### Table of maximum atomic spin moment and maximum gap near the Fermi level: point defects in crystals that contain titanium

Calculations with PBEsol in Quantum ESPRESSO give the maximum atomic spin moment and maximum gap near the Fermi level of the 14 point defects in crystals that contain titanium collected in the table.

```
crystal     crystal structure                                                            defect  max. spin moment of an atom (μB)  max. gap near the Fermi level (eV)
Ti2MnNiO6                  R3                                        Hf-doped, cell of 40 atoms                             3.867                                 0.6
HfTiNi2O6                  R3                                        Au-doped, cell of 40 atoms                             1.514                                 0.3
Mg4ZrTiO8                C2/m                        Mg vacancy (4-fold site), cell of 27 atoms                             0.742                                 2.4
TiO2                   P2_1/c                                      Ti vacancy, cell of 23 atoms                             0.681                                 1.9
BaSrZrTiO6             P4_2/m                                         V-doped, cell of 40 atoms                             0.657                                 1.5
MgTiB2O6                  R-3                               Ti-on-Mg antisite, cell of 40 atoms                             0.623                                 2.7
MgTiO3                    R-3                               Ti-on-Mg antisite, cell of 40 atoms                             0.520                                 3.2
Li2Ti6O13                C2/m                                                           7.69% N                             0.517                                 2.1
ZrTiPb2O6                Pmm2                                         N-doped, cell of 40 atoms                             0.513                                 1.8
ZrTi3O8                  Cmmm                        Ti vacancy (site 2 of 2), cell of 23 atoms                             0.471                                 2.1
SrTiO3                 P4/mmm  P-doped, +1% biaxial strain in the (001) plane, cell of 30 atoms                             0.324                                 0.4
Rb4TiSe4                P-43m                                      Rb vacancy, cell of 35 atoms                             0.133                                 2.1
TiCoCuO4                 Imma                               Co-on-Ti antisite, cell of 28 atoms                             0.122                                 0.5
BaTiO3                    R3m                                      Ba vacancy, cell of 34 atoms                             0.112                                 2.3
```

There is no obvious connection here between maximum atomic spin moment and maximum gap near the Fermi level. The largest maximum atomic spin moment in the table belongs to Hf-doped Ti2MnNiO6, at 3.867 μB, and the smallest to the Ba vacancy in BaTiO3, at 0.112 μB.